Table of electron affinity and band gap for films that contain tellurium

We calculated the electron affinity and band gap of 17 films that contain tellurium with HSE06@PBE. The calculations were run in GPAW 26.7.0. The results are in the table. The crystal structures were relaxed with LDA before these calculations.

| crystal | crystal structure | film | electron affinity (eV) | band gap (eV) |
|---|---|---|---|---|
| AlAgTe2(110) | I-42d | 13.2 Å | 3.690 | 2.1 |
| ZnHg2Te3(010) | – | 13 Å, Te at the surface | 3.807 | 1.4 |
| Zr2TeSO2(100) | P2_1 | 11.6 Å | 3.670 | 2.1 |
| Pb3TeSeS(11-20) | P3m1 | 6.4 Å | 3.883 | 0.8 |
| ZnTe(11-20) | wurtzite | 6.4 Å | 3.266 | 2.7 |
| Zn2TeSe(11-20) | P3m1 | 6.1 Å | 3.200 | 2.9 |
| CdTe(10-10) | wurtzite | 7.9 Å | 3.468 | 2.1 |
| Zn2CdHg2Te5(010) | Cm | 4.4 Å | 3.001 | 2.6 |
| MgCdTe2(11-20) | P3m1 | 4.5 Å | 2.853 | 3.4 |
| ZnHg2Te2Se(010) | – | 13 Å, Se at the surface | 4.230 | 1.1 |
| YBiTeO2(100) | I4mm | 7.8 Å | 2.341 | 2.0 |
| Ga2Te3(010) | Cc | 14.2 Å | 4.193 | 1.0 |
| Cs2TeCl6(111) | Fm-3m | 11.6 Å | 3.162 | 3.3 |
| Ge5Te4S(010) | Cm | 8.1 Å | 3.780 | 1.0 |
| GeSnTe2(010) | Cm | 4.3 Å | 3.663 | 0.8 |
| AgInTe2(110) | I-42d | 4.5 Å | 3.509 | 2.3 |
| ZnHg2Te2S(010) | – | 13 Å, S at the surface | 4.488 | 0.9 |

The band gap and the electron affinity tend to move in opposite directions. A crystal with a larger band gap usually has a smaller electron affinity. An exception is ZnTe(11-20). Its band gap is larger than that of YBiTeO2(100), at 2.7 eV against 2.0 eV. Its electron affinity is larger, though, at 3.266 eV against 2.341 eV. In the table, the electron affinity ranges from 2.341 eV for YBiTeO2(100) to 4.488 eV for ZnHg2Te2S(010). So ZnHg2Te2S(010) has the largest electron affinity and YBiTeO2(100) the smallest electron affinity. We split the table into two groups. The 4 crystals that contain sulfur have a mean electron affinity of 3.955 eV. The others average 3.414 eV.